**Results for crystals that contain nickel, mean nearest-neighbour distance, density of states near the Fermi level and density**

Calculated mean nearest-neighbour distance, density of states near the Fermi level and density are given for 8 crystals that contain nickel. The calculations were done with r2SCAN in VASP.

| crystal | structure | mean nearest-neighbour distance (Å) | DOS within 0.2 eV of the Fermi level (states/eV per atom) | density (g/cm³) |
|---|---|---|---|---|
| Cr3NiPb4 | P-3m1 | 2.75 | 0.617 | 9.67 |
| ZnNiPd2 | P4/mmm | 2.59 | 0.623 | 10.44 |
| Zr3CoNi2Si3 | P3m1 | 2.46 | 0.545 | 5.96 |
| Ni4Pd | C2/m | 2.45 | 1.293 | 9.82 |
| CoNi3SiPb3 | Pm | 2.42 | 0.465 | 10.78 |
| Ni2Pd3PtSi3 | Amm2 | 2.39 | 0.229 | 9.83 |
| HfNiRu2Si4 | Pm | 2.36 | 0.297 | 7.99 |
| NiBiO3 | R3m | 1.98 | 0.126 | 9.06 |

Of all entries, the density of states near the Fermi level of Ni4Pd is highest (1.293 states/eV per atom). That of NiBiO3 is lowest (0.126 states/eV per atom). Crystals with a higher density of states near the Fermi level mostly have a larger mean nearest-neighbour distance as well. This is a tendency, not a strict rule. One exception is Ni4Pd compared with Cr3NiPb4: Ni4Pd has the higher density of states near the Fermi level of the two (1.293 states/eV per atom against 0.617 states/eV per atom), yet its mean nearest-neighbour distance is smaller (2.45 Å against 2.75 Å).

The calculations leave open whether all of these crystals can be made. Some are known only on paper.